Crystals of space group Pnma: effective electron mass, band gap and volume per atom

Let us work through a set of 13 crystals of space group Pnma. Their effective electron mass, band gap and volume per atom were calculated with VASP at the r2SCAN level and are listed below.

```json
[
  {"crystal": "CsPbI3", "electron mass (mₑ)": 0.54, "band gap (eV)": 2.9, "volume per atom (Å³)": 46.62},
  {"crystal": "Sr2Sn", "electron mass (mₑ)": 0.22, "band gap (eV)": 0.5, "volume per atom (Å³)": 38.33},
  {"crystal": "Sr2Ge", "electron mass (mₑ)": 0.26, "band gap (eV)": 0.7, "volume per atom (Å³)": 33.71},
  {"crystal": "Sr2Si", "electron mass (mₑ)": 0.25, "band gap (eV)": 0.6, "volume per atom (Å³)": 33.42},
  {"crystal": "SrCaSi", "electron mass (mₑ)": 0.25, "band gap (eV)": 0.7, "volume per atom (Å³)": 30.35},
  {"crystal": "TlAgTe", "electron mass (mₑ)": 0.21, "band gap (eV)": 0.9, "volume per atom (Å³)": 28.49},
  {"crystal": "BaZrS3", "electron mass (mₑ)": 0.33, "band gap (eV)": 1.4, "volume per atom (Å³)": 25.14},
  {"crystal": "BaHfS3", "electron mass (mₑ)": 0.31, "band gap (eV)": 1.6, "volume per atom (Å³)": 24.53},
  {"crystal": "SrHgO2", "electron mass (mₑ)": 0.38, "band gap (eV)": 0.8, "volume per atom (Å³)": 15.95},
  {"crystal": "SrMgO2", "electron mass (mₑ)": 0.38, "band gap (eV)": 4.4, "volume per atom (Å³)": 13.87},
  {"crystal": "MgSnO3", "electron mass (mₑ)": 0.31, "band gap (eV)": 3.0, "volume per atom (Å³)": 10.99},
  {"crystal": "GaPO4", "electron mass (mₑ)": 0.43, "band gap (eV)": 4.6, "volume per atom (Å³)": 10.55},
  {"crystal": "LiTaO3", "electron mass (mₑ)": 1.08, "band gap (eV)": 3.2, "volume per atom (Å³)": 10.13}
]
```

Comparing the columns, crystals with a larger effective electron mass mostly have a larger band gap as well. A departure from this is found for SrHgO2 and BaHfS3. Although the effective electron mass of SrHgO2 is larger (0.38 mₑ versus 0.31 mₑ), its band gap is smaller (0.8 eV versus 1.6 eV). CsPbI3 and SrMgO2 also go against the tendency. The effective electron mass of CsPbI3 is larger (0.54 mₑ versus 0.38 mₑ), and still the band gap of CsPbI3, at 2.9 eV, is smaller than that of SrMgO2, at 4.4 eV.